Data set on point defects in crystals that contain arsenic, with distance to the site's neighbours and change in volume per atom

This entry records distance to the site's neighbours and change in volume per atom of 19 point defects in crystals that contain arsenic. The values were calculated with GFN1-xTB, using tblite 0.8.0.

```json
[
  {"crystal": "AlInAsP", "crystal structure": "Pmm2", "defect": "Zn-doped, cell of 24 atoms", "mean distance to neighbours (Å)": 2.572, "change in volume (%)": 1.14},
  {"crystal": "Al2Ga3SbAs4", "crystal structure": "R3m", "defect": "P-doped, cell of 30 atoms", "mean distance to neighbours (Å)": 2.428, "change in volume (%)": -0.51},
  {"crystal": "AlGa5As6", "crystal structure": "Pm", "defect": "Hg-doped, cell of 24 atoms", "mean distance to neighbours (Å)": 2.664, "change in volume (%)": 1.35},
  {"crystal": "GaAlAs2", "crystal structure": "C2", "defect": "11.1% Zn", "mean distance to neighbours (Å)": 2.551, "change in volume (%)": -0.03},
  {"crystal": "In2AsP", "crystal structure": "P3m1", "defect": "S-doped, cell of 36 atoms", "mean distance to neighbours (Å)": 2.598, "change in volume (%)": 0.25},
  {"crystal": "In4As3P", "crystal structure": "Amm2", "defect": "6.25% Pb", "mean distance to neighbours (Å)": 2.696, "change in volume (%)": 1.37},
  {"crystal": "Al4InAs2P3", "crystal structure": "Imm2", "defect": "Ge-doped, cell of 30 atoms", "mean distance to neighbours (Å)": 2.537, "change in volume (%)": 0.11},
  {"crystal": "Al5GaAs2P4", "crystal structure": "P3m1", "defect": "Si-doped, cell of 48 atoms", "mean distance to neighbours (Å)": 2.353, "change in volume (%)": 0.57},
  {"crystal": "Al3BAs2P2", "crystal structure": "P3m1", "defect": "Zn-doped, cell of 32 atoms", "mean distance to neighbours (Å)": 2.404, "change in volume (%)": 3.22},
  {"crystal": "In3AsP2", "crystal structure": "Pmm2", "defect": "S-doped, cell of 24 atoms", "mean distance to neighbours (Å)": 2.609, "change in volume (%)": 0.43},
  {"crystal": "Al4GaAs5", "crystal structure": "Cm", "defect": "25% Cd", "mean distance to neighbours (Å)": 2.758, "change in volume (%)": 6.98},
  {"crystal": "B4AsN3", "crystal structure": "P3m1", "defect": "8.33% C", "mean distance to neighbours (Å)": 1.634, "change in volume (%)": -0.35},
  {"crystal": "BAs", "crystal structure": "zinc blende", "defect": "Hg-doped, cell of 32 atoms", "mean distance to neighbours (Å)": 2.374, "change in volume (%)": 5.73},
  {"crystal": "GaAl3As4", "crystal structure": "Pm", "defect": "16.7% Ge", "mean distance to neighbours (Å)": 2.609, "change in volume (%)": 0.30},
  {"crystal": "GaAs", "crystal structure": "NiAs type", "defect": "Sn-doped, cell of 36 atoms", "mean distance to neighbours (Å)": 2.762, "change in volume (%)": -0.12},
  {"crystal": "Al2GaAs2P", "crystal structure": "I-4m2", "defect": "10% Se", "mean distance to neighbours (Å)": 2.548, "change in volume (%)": 2.65},
  {"crystal": "Ga2AsP", "crystal structure": "R3m", "defect": "25% S", "mean distance to neighbours (Å)": 2.502, "change in volume (%)": 2.67},
  {"crystal": "Ga5SbAs4", "crystal structure": "R3m", "defect": "Pb-doped, cell of 30 atoms", "mean distance to neighbours (Å)": 2.801, "change in volume (%)": 2.37},
  {"crystal": "Al2GaAs3", "crystal structure": "P3m1", "defect": "S-doped, cell of 24 atoms", "mean distance to neighbours (Å)": 2.485, "change in volume (%)": 1.56}
]
```

The data gave no sign of a clear link between distance to the site's neighbours and change in volume per atom. The 3 crystals that contain boron had a mean distance to the site's neighbours of 2.137 Å, the others one of 2.592 Å. At the top of the range in distance to the site's neighbours stood Pb-doped Ga5SbAs4 with 2.801 Å, and at the bottom B4AsN3 with 8.33% C with 1.634 Å.